# Overview of magnesium-doped crystals with calculated density of states near the Fermi level and substitution energy

The values in this table come from PBE calculations in VASP 6.6.1 and cover the density of states near the Fermi level and substitution energy of 8 magnesium-doped crystals.

| crystal | crystal structure | defect | DOS within 0.4 eV of the Fermi level (states/eV per atom) | substitution energy (eV) |
|---|---|---|---|---|
| AgInTe2 | R3m | Mg-doped, cell of 28 atoms | 0.2 | -1.2 |
| CdPd5Se | P4/mmm | Mg-doped, cell of 28 atoms | 0.4 | -1.0 |
| Mn2ZnSe4 | I4_1/amd | Mg-doped, cell of 28 atoms | 0.4 | -0.9 |
| La3ScGe3 | P-6m2 | Mg-doped, cell of 28 atoms | 0.6 | -0.1 |
| Co2NiS4 | I4_1/amd | Mg-doped, cell of 28 atoms | 0.7 | 0.0 |
| InAuSb2 | R3m | Mg-doped, cell of 28 atoms | 0.7 | 0.2 |
| ScTiN2 | Pmmn | Mg-doped, cell of 32 atoms | 0.3 | 1.6 |
| ZrHfTi2Si8 | Cm | Mg-doped, cell of 24 atoms | 0.3 | 2.6 |

Of all entries, Mg-doped ZrHfTi2Si8 reaches the highest substitution energy (2.6 eV), while Mg-doped AgInTe2 shows the lowest (-1.2 eV). We find no clear link between the substitution energy and the density of states near the Fermi level in this set. The report treats the defects as neutral and takes the pure elements as the source and sink of exchanged atoms.